Here you will find 10 films that contain fluorine, each with its minimum direct gap, electron affinity and ionisation energy. None of these values are measured. They come from HSE06@PBE calculations run in GPAW 26.7.0. The structures used here are not relaxed with the same method. They were relaxed earlier with PBE.

| crystal | crystal structure | film | minimum direct gap (eV) | electron affinity (eV) | ionisation energy (eV) |
|---|---|---|---|---|---|
| LiAgF2(100) | Pmn2_1 | 9.4 Å | 3.278 | 4.7 | 7.5 |
| CsSbF6(11-20) | R-3 | 12.2 Å | 7.396 | 3.9 | 11.3 |
| SrAgSeF(100) | P4/nmm | 8.4 Å | 1.669 | 2.7 | 4.4 |
| RbKGeF6(11-20) | P3m1 | 8.8 Å | 7.531 | 2.3 | 9.8 |
| SnF2(001) | P4_12_12 | 10.6 Å | 4.369 | 2.1 | 6.5 |
| Na2BrF(110) | P4/mmm | 14.0 Å | 6.129 | 1.8 | 7.8 |
| LuF3(11-20) | P-3m1 | 5.8 Å | 9.165 | 1.4 | 10.5 |
| SrF2(111) | fluorite | 10.2 Å | 8.383 | 1.2 | 9.5 |
| LiHF2(11-20) | R-3m | 9.1 Å | 9.602 | 1.0 | 10.6 |
| NaF(001) | rock salt | 11.7 Å | 7.684 | 0.9 | 8.6 |

The electron affinity and the minimum direct gap mostly move in opposite directions: a larger electron affinity usually comes with a smaller minimum direct gap. CsSbF6(11-20) and SnF2(001) are an example where the tendency fails: the electron affinity of CsSbF6(11-20) is larger (3.9 eV against 2.1 eV), and still its minimum direct gap, 7.396 eV, is larger than the 4.369 eV found for SnF2(001).